Calculated maximum atomic spin moments of crystals that contain selenium

For 9 crystals that contain selenium, the maximum atomic spin moments were calculated with HSEsol in VASP 6.6.1, and the results are collected in the following table. Relaxation of the crystal structures had been carried out with PBEsol before the present calculations were made. No calculation enters the mean atomic mass, which is fixed by the formula of each crystal.

```
crystal           mean atomic mass (u)  max. spin moment of an atom (μB)
Mn2SeO (P-4m2)                      51                             4.257
FeSe (NiAs type)                    67                             3.285
Cr2GaCuSe6 (R3)                     71                             3.076
NbCr2AlSe6 (R3)                     70                             2.967
TiNb2VSe8 (C2/m)                    76                             2.067
V2CdSe4 (spinel)                    76                             1.984
VAgSeO (Pmm2)                       63                             1.890
ZrVSe4 (Pc)                         76                             1.748
InMo4Se8 (F-43m)                    87                             0.235
```

The maximum atomic spin moment ranges from 0.235 μB for InMo4Se8 to 4.257 μB for Mn2SeO. Crystals with a larger maximum atomic spin moment tend to have a lower mean atomic mass. The tendency does not hold for Cr2GaCuSe6 and VAgSeO. Here Cr2GaCuSe6 has the larger maximum atomic spin moment (3.076 μB, against 1.890 μB for VAgSeO), but its mean atomic mass, 71 u, is higher than the 63 u found for VAgSeO.